### Point defects in crystals that contain selenium: maximum shift of a host atom and outward shift of the neighbours

Below, the table shows the maximum shift of a host atom and outward shift of the neighbours of 17 point defects in crystals that contain selenium, as we calculate them with PBE+D3(BJ) in the unnamed plane-wave code.

| crystal | crystal structure | defect | max. shift of a host atom (Å) | mean outward shift of neighbours (Å) |
|---|---|---|---|---|
| Hf5Se3S7 | P3m1 | Hf vacancy (site 3 of 5), cell of 44 atoms | 1.877 | 0.256 |
| SiSe2 | Ibam | Si vacancy, cell of 35 atoms | 0.746 | -0.395 |
| TiSnSeS3 | P3m1 | S vacancy (site 1 of 3), +1.6% biaxial strain in the (0001) plane, cell of 23 atoms | 0.740 | -0.016 |
| TiMoTe2Se2 | P3m1 | Te vacancy (next to 3 Ti), cell of 23 atoms | 0.687 | 0.259 |
| ZrSe2 | CdI2 type | Zr vacancy, cell of 23 atoms | 0.539 | 0.018 |
| Sb4Te3Se3 | Pm | Te vacancy (site 1 of 6), cell of 39 atoms | 0.342 | -0.137 |
| Se | P3_221 | Se vacancy, cell of 26 atoms | 0.253 | -0.230 |
| NbPtSe3S | P3m1 | Nb vacancy, cell of 23 atoms | 0.188 | -0.049 |
| AuSe | C2/m | Se-on-Au antisite (4-fold site), cell of 36 atoms | 0.163 | 0.090 |
| Pt5Se8S2 | P-3m1 | Pt-on-Se antisite (site 2 of 4), cell of 45 atoms | 0.156 | -0.048 |
| WSe2 | P6_3/mmc | Se-on-W antisite, −1.2% biaxial strain in the (0001) plane, cell of 24 atoms | 0.154 | 0.082 |
| NbWTe2Se2 | P3m1 | W-on-Nb antisite, cell of 24 atoms | 0.102 | -0.045 |
| BiSb3Te5Se | Cm | Sb-on-Te antisite (site 2 of 5), cell of 30 atoms | 0.098 | -0.096 |
| BiSbSe3 | R3m | Bi-on-Sb antisite, −0.5% biaxial strain in the (0001) plane, cell of 35 atoms | 0.091 | 0.053 |
| TiPt3Se7S | Pm | S-on-Pt antisite (next to 2 S and 4 Se), cell of 24 atoms | 0.086 | 0.062 |
| Mo2TeSe3 | P3m1 | Se vacancy (site 3 of 3), cell of 23 atoms | 0.042 | -0.038 |
| TiSe2 | CdI2 type | Ti vacancy, cell of 26 atoms | 0.042 | 0.003 |

The largest outward shift of the neighbours we find is that of the Te vacancy in TiMoTe2Se2, 0.259 Å, and the smallest outward shift of the neighbours is that of the Si vacancy in SiSe2, -0.395 Å. In this table, the outward shift of the neighbours and the maximum shift of a host atom show no clear relation. The Hf vacancy in Hf5Se3S7 and the Te vacancy in TiMoTe2Se2 have nearly the same outward shift of the neighbours (0.256 Å and 0.259 Å), but their maximum shifts of a host atom differ clearly (1.877 Å and 0.687 Å).